The table below lists the effective hole mass and elastic constant C12 of 10 crystals of space group I4/mcm, which we calculate with PBEsol in VASP.

| crystal | hole mass (mₑ) | C12 (GPa) |
|---|---|---|
| K3CdH5 | 2.04 | 8.25 |
| NaInTe2 | 0.46 | 26.91 |
| KInSe2 | 0.78 | 11.99 |
| KHBr2 | 0.97 | 13.67 |
| RbInTe2 | 0.68 | 10.58 |
| KInTe2 | 0.57 | 12.45 |
| InAgI2 | 0.34 | 18.08 |
| InTlS2 | 0.50 | 16.93 |
| InTlSe2 | 0.40 | 17.93 |
| CsInSe2 | 0.55 | 9.63 |

For effective hole mass, the values run between 0.34 mₑ for InAgI2 and 2.04 mₑ for K3CdH5. The table shows a tendency for elastic constant C12 to fall where effective hole mass rises. Compare KHBr2 with CsInSe2: KHBr2 has the larger effective hole mass, 0.97 mₑ against 0.55 mₑ, while its elastic constant C12 of 13.67 GPa is higher than the 9.63 GPa of CsInSe2.